The table below gives the lattice parameter c, maximum zone-centre phonon frequency without LO shift and minimum optical phonon frequency of 6 crystals of space group P-31m that contain tellurium, calculated with rVV10 in the unnamed plane-wave code.

| crystal | c (Å) | max. phonon at Γ, no LO shift (cm⁻¹) | min. optical phonon at Γ (cm⁻¹) |
|---|---|---|---|
| AlSnTe3 | 7.3023 | 249.3 | 21 |
| AlGeTe3 | 7.1453 | 266.1 | 52 |
| GeBiTe3 | 7.1388 | 262.6 | 18 |
| ScSiTe3 | 7.1266 | 485.7 | 54 |
| AlSiTe3 | 7.1200 | 475.5 | 59 |
| AlPbTe3 | 6.6913 | 223.1 | -31 |

A higher minimum optical phonon frequency usually goes with a higher maximum zone-centre phonon frequency without LO shift in this table. This is a tendency, and it has exceptions. The tendency does not hold everywhere. Take AlSnTe3 and GeBiTe3: AlSnTe3 has the higher minimum optical phonon frequency, 21 cm⁻¹ against 18 cm⁻¹, but its maximum zone-centre phonon frequency without LO shift of 249.3 cm⁻¹ is lower than the 262.6 cm⁻¹ of GeBiTe3. Here is a clean trend down a group: AlSiTe3 475.5 cm⁻¹, AlGeTe3 266.1 cm⁻¹, AlSnTe3 249.3 cm⁻¹, AlPbTe3 223.1 cm⁻¹. The maximum zone-centre phonon frequency without LO shift falls with each step. Read the negative entries in this phonon table as imaginary frequencies. Where one appears, the structure as given is not stable.